### Results for crystals of space group P2_1: mean nearest-neighbour distance and density

This table collects calculated mean nearest-neighbour distance and density for 9 crystals of space group P2_1. The calculations used SevenNet-l3i5 and were carried out in SevenNet 0.13.0.

| crystal | mean nearest-neighbour distance (Å) | density (g/cm³) |
|---|---|---|
| SiGeO4 | 1.671 | 2.935 |
| NbAlO4 | 1.925 | 4.984 |
| MnCrSi2 | 2.290 | 5.752 |
| FeCoSi2 | 2.301 | 6.482 |
| Co2SiGe | 2.342 | 7.765 |
| HfNbNO3 | 2.032 | 8.007 |
| Ga2FeCo | 2.422 | 8.116 |
| FeCoGe2 | 2.350 | 8.559 |
| FeCoSn2 | 2.638 | 9.006 |

Across the table, FeCoSn2 is at the top end of the density range with 9.006 g/cm³, and SiGeO4 is at the bottom end with 2.935 g/cm³. In general, a larger mean nearest-neighbour distance goes with a higher density in this table. FeCoSi2 is an exception to this: its mean nearest-neighbour distance is larger than that of HfNbNO3 (2.301 Å against 2.032 Å), yet its density is lower (6.482 g/cm³ against 8.007 g/cm³).